**Volume per atom, formation energy and density of states near the Fermi level for a set of crystals of three elements**

Listed below are the calculated volume per atom, formation energy and density of states near the Fermi level of 17 crystals of three elements. The calculations were done with PBEsol in VASP.

| crystal | structure | volume per atom (Å³) | formation energy (eV/atom) | DOS within 0.2 eV of the Fermi level (states/eV per atom) |
|---|---|---|---|---|
| WGeO5 | Amm2 | 12.436 | -1.7941 | 0.120 |
| HfV4N5 | I4/m | 9.199 | -1.3599 | 0.531 |
| CrTeO6 | P4mm | 12.882 | -1.0935 | 0.137 |
| NiBiO3 | P4mm | 11.201 | -1.0330 | 0.316 |
| Nb4AsP3 | Pmm2 | 15.933 | -1.0106 | 0.144 |
| LaPdSb2 | P4/nmm | 24.835 | -0.9137 | 0.667 |
| CeRuSi | P4/nmm | 19.157 | -0.7311 | 1.655 |
| TiMoSi | Fmmm | 14.549 | -0.6037 | 0.843 |
| NiRhAs | P4/nmm | 12.896 | -0.4407 | 0.160 |
| NbAl6Mo | Cmmm | 15.236 | -0.3456 | 0.399 |
| B4SbN3 | P3m1 | 8.843 | -0.2936 | 0.117 |
| TiSiC | Cmmm | 11.547 | -0.1056 | 0.529 |
| Ru2GeO | P-6m2 | 12.205 | -0.0329 | 1.041 |
| CoNiCu2 | R-3m | 10.825 | 0.0798 | 0.950 |
| ZnSiBi2 | P4/mmm | 23.156 | 0.3543 | 0.492 |
| Tl2CO | P3m1 | 18.232 | 0.5218 | 0.211 |
| Ga2BC2 | I4/mmm | 10.819 | 0.7036 | 0.152 |

We find no clear connection between the density of states near the Fermi level and the volume per atom for these crystals. Of all entries, CeRuSi shows the highest density of states near the Fermi level, at 1.655 states/eV per atom, while B4SbN3 shows the lowest density of states near the Fermi level, at 0.117 states/eV per atom.